Mean nearest-neighbour distance and density for crystals of three elements: calculated values

The following table holds calculated values of the mean nearest-neighbour distance and density for 13 crystals of three elements. The calculations were done with PBE in CP2K 2026.2. The mean atomic mass is listed for reference. It follows from the formula and is not a result of the calculations.

```
crystal          structure  mean atomic mass (u)  mean nearest-neighbour distance (Å)  density (g/cm³)
Mg3ZnO4             P4/mmm                  25.3                                 2.13             4.23
Al2SbP              P4/mmm                  51.7                                 2.73             4.19
ZnHgSe2                R3m                 106.0                                 2.55             6.48
Pb2SeS                  Cm                 131.4                                 2.91             7.24
Ti3WSi4                 Pm                  55.0                                 2.48             6.22
CaTiO3                 R3m                  27.2                                 1.99             3.77
Ir4Si3Ge                R3                 115.7                                 2.49            13.90
InAuSe2             I4/mcm                 117.4                                 2.79             8.20
Hf2VN3               P-3m1                  75.0                                 2.19            11.60
ZrZn2Ga             P4/mmm                  72.9                                 2.84             7.19
YPtBi         half-Heusler                 164.3                                 2.93            10.59
LaLuO3    cubic perovskite                  72.4                                 2.30             7.83
Al4SbP3              P-43m                  40.3                                 2.45             2.91
```

The mean nearest-neighbour distance ranges from 1.99 Å for CaTiO3 to 2.93 Å for YPtBi. A tendency can be seen for the mean nearest-neighbour distance to be larger where the mean atomic mass is higher. This does not hold for Hf2VN3 and Al2SbP. The mean atomic mass of Hf2VN3 is higher (75.0 u against 51.7 u), but its mean nearest-neighbour distance is smaller, at 2.19 Å against 2.73 Å.